**Formation energy and minimum direct gap of crystals of space group Cmm2**

This table holds calculated values of the formation energy and minimum direct gap for 12 crystals of space group Cmm2. The calculations were done in Quantum ESPRESSO 7.5 at the PBEsol level. We should keep in mind that the mean atomic mass comes from the formula alone, not from the calculations.

```
crystal       mean atomic mass (u)  formation energy (eV/atom)  minimum direct gap (eV)
Sc3Al3Ga2As8                  59.7                     −0.4972                    0.586
Zn3CdTe2S2                    78.5                     −0.5128                    0.650
TaCu3Se2S2                    74.2                     −0.5575                    2.082
Sc3Al3Ga2P8                   37.7                     −0.6074                    0.774
ZnCd3Se2S2                    78.1                     −0.6149                    0.794
Sc3In5N8                      51.3                     −0.6658                    0.920
Mg3CdTe2S2                    63.1                     −0.9220                    1.361
Sc3Al3Ga2N8                   29.2                     −1.2888                    2.594
TiSiSn2O8                     36.8                     −2.2944                    2.031
Ba2Ti3PbO9                    51.3                     −2.9510                    2.274
Ba2CaTi3O9                    40.2                     −3.2176                    2.208
Ba3HfTi2O9                    55.3                     −3.3067                    2.471
```

For the minimum direct gap, the two extremes are Sc3Al3Ga2N8, at 2.594 eV, and Sc3Al3Ga2As8, at 0.586 eV. Crystals with a higher formation energy mostly have a smaller minimum direct gap, although this is a tendency rather than a strict rule.

An exception appears with TaCu3Se2S2 and Sc3In5N8. The minimum direct gap of TaCu3Se2S2 is larger (2.082 eV, against 0.920 eV for Sc3In5N8), even though TaCu3Se2S2 has the higher formation energy (−0.5575 eV/atom, against −0.6658 eV/atom). We see the same kind of departure when comparing Sc3Al3Ga2N8 with Ba2CaTi3O9. Here Sc3Al3Ga2N8 has the higher formation energy, −1.2888 eV/atom as opposed to −3.2176 eV/atom, and yet its minimum direct gap (2.594 eV) is larger than that of Ba2CaTi3O9 (2.208 eV). The series Sc3Al3Ga2N8 2.594 eV, Sc3Al3Ga2P8 0.774 eV, Sc3Al3Ga2As8 0.586 eV changes only one element, taken from successive rows of one group. The minimum direct gap drops at every step. For the 4 crystals that contain oxygen, the mean minimum direct gap comes to 2.246 eV. The remaining crystals average 1.220 eV.